Results for crystals of space group I4/mmm: mean nearest-neighbour distance, density and formation energy

This entry gives the calculated mean nearest-neighbour distance, density and formation energy for 9 crystals of space group I4/mmm, obtained with PET-OMat-S in UPET. The mean atomic mass does not come from the calculations. It follows from the formula.

```
crystal       mean nearest-neighbour distance (Å)  density (g/cm³)  formation energy (eV/atom)  mean atomic mass (u)
NbV2B3                                       2.14            5.832                      −0.423                    38
NiRu2Si6                                     2.41            5.410                      −0.328                    48
LuNi2Si2                                     2.43            7.993                      −0.831                    70
CeGa2Co2                                     2.53            7.903                      −0.376                    79
Co2NiCu11Pt2                                 2.54           10.780                       0.017                    79
LaRu2As2                                     2.62            8.455                      −0.758                    98
Al6Co                                        2.66            3.479                      −0.159                    32
BaZn2P2                                      2.68            5.028                      −0.669                    66
Na3BrCl2                                     2.84            2.466                      −1.859                    37
```

A higher mean atomic mass generally goes along with a higher density in this table, although the trend is not strict. Compared with NbV2B3, BaZn2P2 has a higher mean atomic mass (66 u against 38 u) and still a density that is lower (5.028 g/cm³ against 5.832 g/cm³). The lower density of BaZn2P2 compared with NbV2B3 comes from the volume per atom, 21.8 Å³ against 10.8 Å³. This outweighs the heavier atoms of BaZn2P2. The 3 crystals that contain nickel have a mean density of 8.061 g/cm³, the others a mean of 5.527 g/cm³. The table places Co2NiCu11Pt2 at the top in density with 10.780 g/cm³ and Na3BrCl2 at the bottom with 2.466 g/cm³.